The table below lists the defect formation energy and density of states near the Fermi level of 6 point defects in crystals that contain oxygen, calculated with PBE+D3(BJ) in VASP.

| crystal | crystal structure | defect | defect formation energy (eV) | DOS within 0.4 eV of the Fermi level (states/eV per atom) |
|---|---|---|---|---|
| CuSnO2 | P4mm | Sn-on-Cu antisite, cell of 32 atoms | −2.23 | 0.3 |
| Nb2PdS3O3 | Cm | O interstitial, cell of 28 atoms | −0.65 | 0.1 |
| SnO | P4/nmm | Li interstitial, −0.75% biaxial strain in the (001) plane, cell of 33 atoms | 0.02 | 0.1 |
| CuSn3O4 | P4mm | O vacancy (next to 2 Cu), cell of 31 atoms | 2.34 | 0.2 |
| Sr2CuBr2O2 | I4/mmm | Br vacancy, cell of 34 atoms | 2.53 | 0.1 |
| PtIrO4 | P-3m1 | O vacancy (next to 3 Ir), cell of 23 atoms | 2.56 | 0.3 |

Among these crystals, the Sn-on-Cu antisite in CuSnO2 has the lowest defect formation energy (−2.23 eV) and the O vacancy in PtIrO4 the highest (2.56 eV). Sorting by density of states near the Fermi level does not sort the crystals by defect formation energy in any clear way, so the two seem unrelated in this table.

Each defect is neutral, and any atom added or removed comes from or goes to the pure element.